The table below lists the static permittivity, minimum direct gap and maximum zone-centre phonon frequency without LO shift of 10 crystals of two elements, all calculated with PBE+D3(BJ) in VASP.

| crystal | structure | static relative permittivity | minimum direct gap (eV) | max. phonon at Γ, no LO shift (cm⁻¹) |
|---|---|---|---|---|
| BeSe | zinc blende | 7.60 | 4.5 | 519.32 |
| MgCl2 | P-4m2 | 4.86 | 5.0 | 365.10 |
| GaP | zinc blende | 12.45 | 1.9 | 357.10 |
| MgCl2 | R-3m | 5.40 | 5.6 | 348.04 |
| AuCl | P4_2/ncm | 5.99 | 1.9 | 332.22 |
| ZrS2 | CdI2 type | 36.67 | 1.4 | 324.28 |
| ZnCl2 | P4_2/nmc | 5.90 | 3.8 | 309.27 |
| ZnO | rock salt | 25.60 | 2.1 | 234.72 |
| CsCl | CsCl type | 8.25 | 5.2 | 90.02 |
| AgI | rock salt | 16.33 | 2.5 | 69.67 |

The minimum direct gap and the static permittivity broadly move in opposite directions: the crystals with a larger minimum direct gap are, for the most part, those with a lower static permittivity. Compare CsCl with ZnCl2: CsCl has the larger minimum direct gap, 5.2 eV as against 3.8 eV, and yet its static permittivity (8.25) is higher than that of ZnCl2 (5.90). Likewise, AgI has a larger minimum direct gap than AuCl (2.5 eV and 1.9 eV respectively), while its static permittivity is higher (16.33 and 5.99). The static permittivity is highest for ZrS2 (36.67) and lowest for MgCl2 (P-4m2) (4.86).